Numerical experiment: maximum atomic spin moment, change in volume per atom and distance to the site's neighbours of point defects in crystals that contain tellurium

The table lists the maximum atomic spin moment, change in volume per atom and distance to the site's neighbours of 13 point defects in crystals that contain tellurium, all calculated with PBEsol in VASP.

```json
[
  {"crystal": "ScTe", "crystal structure": "NiAs type", "defect": "Ti-doped, cell of 36 atoms", "max. spin moment of an atom (μB)": 0.919, "change in volume (%)": -0.7, "mean distance to neighbours (Å)": 2.849},
  {"crystal": "MnAl2Te4", "crystal structure": "I-42m", "defect": "Cr-doped, cell of 28 atoms", "max. spin moment of an atom (μB)": 4.096, "change in volume (%)": -0.1, "mean distance to neighbours (Å)": 2.673},
  {"crystal": "Cd4Te3Se", "crystal structure": "R3m", "defect": "25% V", "max. spin moment of an atom (μB)": 2.529, "change in volume (%)": -4.1, "mean distance to neighbours (Å)": 2.675},
  {"crystal": "MnTe2", "crystal structure": "Pa-3", "defect": "V-doped, cell of 24 atoms", "max. spin moment of an atom (μB)": 2.007, "change in volume (%)": 2.3, "mean distance to neighbours (Å)": 2.690},
  {"crystal": "Li2Cr3TeO8", "crystal structure": "R-3m", "defect": "Mn-doped, cell of 28 atoms", "max. spin moment of an atom (μB)": 3.580, "change in volume (%)": 0.7, "mean distance to neighbours (Å)": 2.030},
  {"crystal": "CuBiTeO", "crystal structure": "P4/nmm", "defect": "Mn-doped, cell of 32 atoms", "max. spin moment of an atom (μB)": 3.793, "change in volume (%)": 1.1, "mean distance to neighbours (Å)": 2.762},
  {"crystal": "Ni3TeO6", "crystal structure": "R3", "defect": "V-doped, cell of 40 atoms", "max. spin moment of an atom (μB)": 1.449, "change in volume (%)": -2.5, "mean distance to neighbours (Å)": 1.931},
  {"crystal": "Cr2AgTe4", "crystal structure": "spinel", "defect": "Bi-doped, cell of 28 atoms", "max. spin moment of an atom (μB)": 2.954, "change in volume (%)": 4.0, "mean distance to neighbours (Å)": 2.926},
  {"crystal": "MnTl2GeTe4", "crystal structure": "I-42m", "defect": "Sn-doped, cell of 32 atoms", "max. spin moment of an atom (μB)": 4.068, "change in volume (%)": 0.9, "mean distance to neighbours (Å)": 2.789},
  {"crystal": "MnCoTe", "crystal structure": "half-Heusler", "defect": "Zn-doped, cell of 24 atoms", "max. spin moment of an atom (μB)": 3.630, "change in volume (%)": 4.0, "mean distance to neighbours (Å)": 2.654},
  {"crystal": "CdTe", "crystal structure": "zinc blende", "defect": "12.5% Nb", "max. spin moment of an atom (μB)": 1.671, "change in volume (%)": 0.0, "mean distance to neighbours (Å)": 2.734},
  {"crystal": "CrTe", "crystal structure": "NiAs type", "defect": "16.7% I", "max. spin moment of an atom (μB)": 3.423, "change in volume (%)": 3.4, "mean distance to neighbours (Å)": 2.865},
  {"crystal": "Mg3Te2Se", "crystal structure": "I-4m2", "defect": "6.67% Mn", "max. spin moment of an atom (μB)": 4.203, "change in volume (%)": -0.7, "mean distance to neighbours (Å)": 2.609}
]
```

As far as this table goes, the maximum atomic spin moment does not follow the change in volume per atom in any clear way.